To get a feel for how such data can be read, we start from a table of 8 crystals that contain tungsten. Their Debye temperature and density were calculated with EAM in LAMMPS 22 Jul 2025.

| crystal | structure | elastic Debye temperature (K) | density (g/cm³) |
|---|---|---|---|
| TaW7 | Pm-3 | 354.61 | 18.3 |
| TiW6 | Fmmm | 361.74 | 17.0 |
| TaW2Mo | Cmm2 | 355.44 | 16.5 |
| TaW2Mo | C2/c | 358.48 | 16.5 |
| WMo | P4/nmm | 406.70 | 14.7 |
| WMo | Cmmm | 408.85 | 14.7 |
| WMo3 | Fm-3m | 432.49 | 12.4 |
| Ta2Co9W | R3m | 289.89 | 12.2 |

Knowing the Debye temperature of a crystal in this table does not tell us much about its density, since the two show no clear relation here.